# Young's modulus, density and Poisson's ratio of crystals of space group I4mm

Values of Young's modulus, density and Poisson's ratio are given for 13 crystals of space group I4mm. All were obtained from PET-OMAD-S calculations performed with UPET 0.3.1.

\begin{tabular}{lrrr}
\hline
crystal & Young's modulus (GPa) & density (g/cm³) & Poisson's ratio \\
\hline
Pt6GeSb & 99 & 17.92 & 0.415 \\
Pt6BiSb & 118 & 18.33 & 0.383 \\
Pd2Pt2SiGe3 & 116 & 11.53 & 0.374 \\
BaGa3Pt & 70 & 8.42 & 0.324 \\
Zr2Hf2TiN5 & 361 & 9.75 & 0.256 \\
Sr4H4BrCl3 & 61 & 3.88 & 0.250 \\
Hf2NbCN2 & 393 & 11.94 & 0.249 \\
Ba4BiSb & 35 & 5.77 & 0.248 \\
YSc2In3N6 & 269 & 6.76 & 0.246 \\
K4Li4SeS3 & 43 & 2.29 & 0.244 \\
ZrHf3Si4Se2S2 & 196 & 7.82 & 0.240 \\
K4Mg4SbP3 & 44 & 2.46 & 0.231 \\
K4Mg4Sb3P & 37 & 3.04 & 0.229 \\
\hline
\end{tabular}

In general, the Poisson's ratio is higher where the density is higher. Hf2NbCN2 departs from this tendency: its density is higher than that of BaGa3Pt (11.94 g/cm³ against 8.42 g/cm³), yet its Poisson's ratio is lower (0.249 against 0.324). ZrHf3Si4Se2S2 and Sr4H4BrCl3 also run counter to the tendency. Although ZrHf3Si4Se2S2 has the higher density, at 7.82 g/cm³ compared with 3.88 g/cm³, its Poisson's ratio of 0.240 is lower than the 0.250 of Sr4H4BrCl3. The Poisson's ratio is highest for Pt6GeSb, at 0.415, and lowest for K4Mg4Sb3P, at 0.229.